## Table of lattice parameter a and density for crystals with the fcc structure

The table lists lattice parameter a and density for 9 crystals with the fcc structure. All values were calculated with r2SCAN+rVV10 in VASP.

```
crystal  a (Å)  density (g/cm³)
Ta       4.204            16.18
Nb       4.202             8.32
Au       4.097            18.84
W        4.015            18.89
Al       3.983             2.84
Ir       3.847            22.43
Tc       3.844            11.34
Cu       3.569             9.29
Ni       3.471             9.33
```

At 22.43 g/cm³, Ir has the highest density in the table. At the other end stands Al, with 2.84 g/cm³. Across this table, knowing the density of a crystal says little about its lattice parameter a.